This table gives 9 crystals of space group P3m1 that contain palladium and their volume per atom, Fermi velocity and density of states near the Fermi level. All values come from PBEsol calculations run in Quantum ESPRESSO 7.5.

```json
[
  {"crystal": "CuPd2Sb", "volume per atom (Å³)": 16.379, "mean Fermi velocity (×10⁵ m/s)": 5.2, "DOS within 0.2 eV of the Fermi level (states/eV per atom)": 0.459},
  {"crystal": "InCuPd2", "volume per atom (Å³)": 15.458, "mean Fermi velocity (×10⁵ m/s)": 5.5, "DOS within 0.2 eV of the Fermi level (states/eV per atom)": 0.475},
  {"crystal": "CuAuPd2", "volume per atom (Å³)": 14.515, "mean Fermi velocity (×10⁵ m/s)": 4.2, "DOS within 0.2 eV of the Fermi level (states/eV per atom)": 0.755},
  {"crystal": "NiPdPt", "volume per atom (Å³)": 13.545, "mean Fermi velocity (×10⁵ m/s)": 3.1, "DOS within 0.2 eV of the Fermi level (states/eV per atom)": 1.533},
  {"crystal": "CoNiPd2", "volume per atom (Å³)": 12.757, "mean Fermi velocity (×10⁵ m/s)": 2.9, "DOS within 0.2 eV of the Fermi level (states/eV per atom)": 1.190},
  {"crystal": "Fe2CoPd", "volume per atom (Å³)": 12.205, "mean Fermi velocity (×10⁵ m/s)": 2.4, "DOS within 0.2 eV of the Fermi level (states/eV per atom)": 1.067},
  {"crystal": "CoNiPd", "volume per atom (Å³)": 12.045, "mean Fermi velocity (×10⁵ m/s)": 3.1, "DOS within 0.2 eV of the Fermi level (states/eV per atom)": 1.186},
  {"crystal": "CoNi2Pd", "volume per atom (Å³)": 11.685, "mean Fermi velocity (×10⁵ m/s)": 2.5, "DOS within 0.2 eV of the Fermi level (states/eV per atom)": 1.369},
  {"crystal": "MnFeNiPd", "volume per atom (Å³)": 11.377, "mean Fermi velocity (×10⁵ m/s)": 2.7, "DOS within 0.2 eV of the Fermi level (states/eV per atom)": 1.263}
]
```

The volume per atom and the Fermi velocity tend to rise together. A larger volume per atom usually goes with a higher Fermi velocity. Fe2CoPd and MnFeNiPd are an exception. Fe2CoPd has the larger volume per atom (12.205 Å³ against 11.377 Å³). Yet its Fermi velocity is lower, at 2.4 ×10⁵ m/s against 2.7 ×10⁵ m/s.